A computational survey of minimum direct gaps in crystals of space group Amm2 that contain oxygen

Using VASP at the r2SCAN level, we have calculated the minimum direct gaps of 19 crystals of space group Amm2 that contain oxygen. The results are collected in the table below. Structural relaxation was carried out beforehand at the PBE level. The mean atomic mass is not a calculated quantity but follows directly from the chemical formula. The synthesisability of all these crystals cannot be assessed from such calculations, and certain of them are known only as hypothetical structures.

```
crystal     minimum direct gap (eV)  mean atomic mass (u)
La3AlO6                        3.53                  54.0
Hf3TiO8                        3.27                  59.3
Hf3SnO8                        3.41                  65.2
KScZr2O6                       4.17                  36.2
KZr2BiO6                       4.33                  52.7
Ba2CaTi3O9                     3.09                  40.2
KHf2BiO6                       4.28                  70.1
KLaHf2O6                       4.39                  63.1
Ba3ZrTi2O9                     3.04                  49.5
CaTiSeO2                       2.54                  39.8
SrZr2PbO6                      4.07                  57.3
ZnCdSn2O4                      1.16                  59.9
LaNbGe2O6                      3.49                  47.3
NaZr2BiO6                      4.23                  51.0
ZnBe3O4                        4.14                  19.6
KTi2BiO6                       3.32                  44.0
ScTaPb2O6                      3.33                  73.6
TiPbSO2                        1.71                  63.8
ScNbSn2O6                      2.78                  47.1
```

The data provide no clear evidence of a correlation between the minimum direct gap and the mean atomic mass.